Calculated maximum atomic spin moment and maximum gap near the Fermi level of 21 point defects in crystals that contain oxygen. Method r2SCAN, program VASP. Geometries come from a relaxation with PBEsol.

\begin{tabular}{lrrrr}
\hline
crystal & crystal structure & defect & max. spin moment of an atom (μB) & max. gap near the Fermi level (eV) \\
\hline
Na2SO4 & Cmcm & Na vacancy (4-fold site), cell of 27 atoms & 0.09 & 5.960 \\
CsBe2BO3F2 & R32 & F vacancy, cell of 35 atoms & 0.14 & 5.001 \\
HfO2 & P2\_1/c & 12.5\% Y & 0.14 & 4.463 \\
YScTa2O8 & P2 & Y-on-Ta antisite (site 2 of 2), cell of 24 atoms & 0.42 & 4.236 \\
ZrO2 & P4\_2/nmc & H-doped, cell of 24 atoms & 0.22 & 4.038 \\
Y2TaNbO8 & C2 & Ca-doped, cell of 24 atoms & 0.10 & 4.035 \\
HfTiO4 & Pmn2\_1 & Sc-doped, cell of 24 atoms & 0.14 & 3.817 \\
MgH4C4O4 & C2 & H interstitial, cell of 27 atoms & 0.39 & 3.556 \\
Zn2SiO4 & I-42d & Zn vacancy, cell of 27 atoms & 0.22 & 3.492 \\
Al2O3 & R-3c & Pb-doped, cell of 40 atoms & 0.28 & 3.345 \\
Al3InO6 & Cm & Al vacancy (site 1 of 3), cell of 29 atoms & 0.61 & 2.935 \\
CaTiSiO5 & C2/c & Ca vacancy, cell of 31 atoms & 0.51 & 2.778 \\
LiNbO3 & R-3 & Nb vacancy, cell of 39 atoms & 0.87 & 2.360 \\
RbTaO3 & C2/m & 8.33\% N & 0.54 & 2.097 \\
GeSn3O8 & P2 & In-doped, cell of 24 atoms & 0.19 & 1.949 \\
CaLi2GeSO3 & Cm & Sb-doped, cell of 32 atoms & 0.20 & 1.847 \\
GeSnO4 & Cmmm & N-doped, cell of 24 atoms & 0.64 & 1.730 \\
Mg2ZnCdO4 & P3m1 & Cd vacancy, cell of 31 atoms & 0.47 & 1.528 \\
Si3GeO8 & P2/m & 6.25\% P & 0.36 & 1.307 \\
RbAgO & I4/mmm & Co-doped, cell of 36 atoms & 1.89 & 0.889 \\
Li3CrO4 & Pmn2\_1 & Li-on-Cr antisite, cell of 32 atoms & 0.64 & 0.711 \\
\hline
\end{tabular}

Maximum atomic spin moment ranges from 0.09 μB for the Na vacancy in Na2SO4 to 1.89 μB for Co-doped RbAgO. Mostly, a crystal with a larger maximum atomic spin moment has a smaller maximum gap near the Fermi level. The Y-on-Ta antisite in YScTa2O8 and In-doped GeSn3O8 go against this. The Y-on-Ta antisite in YScTa2O8 has the larger maximum atomic spin moment (0.42 μB against 0.19 μB) but a larger maximum gap near the Fermi level (4.236 eV against 1.949 eV).